## Density and volume per atom of crystals of space group P3m1

For 15 crystals of space group P3m1 we calculated the density and volume per atom with LDA, using VASP. The results are collected in the table below.

```
crystal	density (g/cm³)	volume per atom (Å³)
AlInSbAs	5.05	27.849
AlGa3As3N	5.10	19.317
Li4Fe4Te3SeS4	4.77	18.306
TaWMo3As5	10.75	15.866
Pt7Si2Ge2	14.96	15.813
InNiAu	13.30	15.423
Cu5Pd4Sn3	10.58	14.387
AlB2P3	2.81	13.942
AlCu	5.72	13.140
TaWC2	12.41	13.011
CaZrO3	4.94	12.053
TiFe8Mo3	9.51	11.390
Co2NiSi2	6.84	11.293
TiNb2CN2	7.36	10.295
InB5PN5	3.64	10.273
```

At 27.849 Å³, the volume per atom of AlInSbAs is the largest in the set. The smallest value, 10.273 Å³, belongs to InB5PN5. No clear relationship between the volume per atom and the density is apparent in this table. The relation used throughout is that density is the mean atomic mass divided by the volume per atom, where a mass in u and a volume in Å³ require a factor of 1.6605 to give g/cm³. Of the crystals in the table, 3 contain arsenic. Their mean volume per atom is 21.011 Å³, whereas the remaining crystals average 13.277 Å³. AlCu and TaWC2 have almost the same volume per atom (13.140 Å³ and 13.011 Å³) but clearly different values of the density (5.72 g/cm³ and 12.41 g/cm³).